Computed net spin moment per atom, lattice parameter a and lattice parameter b of crystals of space group Pmmm that contain platinum

For 11 crystals of space group Pmmm that contain platinum, the table gives the net spin moment per atom, lattice parameter a and lattice parameter b as calculated with PBE. The calculations were run in the unnamed plane-wave code.

| crystal | net moment per atom (μB) | a (Å) | b (Å) |
|---|---|---|---|
| CoNiPdPt | 0.891 | 3.64 | 3.8192 |
| Co2PdPt | 1.141 | 2.68 | 3.7378 |
| Ni2PdPt | 0.547 | 2.71 | 3.6243 |
| CoAgPdPt | 0.677 | 3.81 | 3.9030 |
| CoPdPtRu | 0.829 | 3.80 | 3.8083 |
| Fe5Ni4Pt | 1.635 | 2.58 | 3.6029 |
| FeCoNi2Pd2Pt2 | 1.037 | 3.65 | 3.8341 |
| Fe3Co4Pt5 | 1.478 | 3.74 | 3.7975 |
| FeNiPdPt | 1.182 | 3.67 | 3.8473 |
| Fe2PdPt | 1.654 | 2.72 | 3.7628 |
| Mn2PdPt | 0.000 | 2.82 | 3.6801 |

Of all the crystals here, CoAgPdPt has the largest lattice parameter a (3.81 Å), while Fe5Ni4Pt has the smallest (2.58 Å). As a rule, a larger lattice parameter a goes with a larger lattice parameter b in this table, with some exceptions. Compare CoPdPtRu and FeCoNi2Pd2Pt2: the lattice parameter a is larger for CoPdPtRu (3.80 Å, against 3.65 Å), but the lattice parameter b is smaller (3.8083 Å, against 3.8341 Å). Fe3Co4Pt5 and CoNiPdPt go against the tendency as well: Fe3Co4Pt5 has the larger lattice parameter a (3.74 Å against 3.64 Å), yet its lattice parameter b of 3.7975 Å is smaller than the 3.8192 Å of CoNiPdPt. For the 6 crystals that contain cobalt, the average lattice parameter a is 3.55 Å. For all the others it is 2.90 Å.